Films that contain chlorine, with calculated electron affinity, ionisation energy, band gap and surface energy

The data cover 14 films that contain chlorine. Their electron affinity, ionisation energy, band gap and surface energy were computed in VASP at the PBEsol level.

| crystal | crystal structure | film | electron affinity (eV) | ionisation energy (eV) | band gap (eV) | surface energy (J/m²) |
|---|---|---|---|---|---|---|
| Cs2SnCl6(110) | Fm-3m | 11.0 Å | 4.46 | 7.133 | 2.67 | 0.1 |
| BaSrCl4(101) | P4/mmm | 8.2 Å | 1.88 | 7.058 | 5.18 | 0.2 |
| PbClF(100) | P4/nmm | 4.1 Å | 3.32 | 7.026 | 3.71 | 0.2 |
| K2PtCl6(110) | Fm-3m | 10.3 Å | 5.10 | 6.871 | 1.77 | 0.1 |
| Rb2PdCl6(111) | Fm-3m | 11.4 Å | 5.31 | 6.673 | 1.36 | 0.1 |
| Rb2TiCl6(111) | Fm-3m | 11.4 Å | 4.45 | 6.655 | 2.20 | 0.1 |
| Li4BrCl3(010) | C2/m | 7.3 Å | 1.73 | 6.589 | 4.86 | 0.3 |
| CaBrCl(110) | P2/m | 3.5 Å | 2.29 | 6.426 | 4.14 | 0.3 |
| PbCl2(110) | fluorite | 7.3 Å | 3.40 | 6.424 | 3.02 | 0.2 |
| NaAgCl2(110) | P4/mmm | 11.0 Å | 3.70 | 5.059 | 1.36 | 0.2 |
| Cu2AgCl3(100) | I-4m2 | 3.8 Å | 3.72 | 4.880 | 1.16 | 0.1 |
| Sr2CN2Cl2(100) | C2/m | 14.3 Å | 1.12 | 4.650 | 3.53 | 0.7 |
| Ba2TlPCl2(11-20) | P-6m2 | 4.4 Å | 2.45 | 2.885 | 0.44 | 0.4 |
| Cs2TiPCl(11-20) | P-6m2 | 6.4 Å | 2.62 | 2.836 | 0.21 | 0.2 |

The surface energy and the electron affinity tend to move in opposite directions. Where the surface energy is higher, the electron affinity is mostly smaller. Ba2TlPCl2(11-20) and BaSrCl4(101) go against this tendency. Ba2TlPCl2(11-20) has the higher surface energy of the two (0.4 J/m² against 0.2 J/m²). Yet its electron affinity is larger (2.45 eV against 1.88 eV). The largest value of the electron affinity is 5.31 eV, for Rb2PdCl6(111). The smallest is 1.12 eV, for Sr2CN2Cl2(100).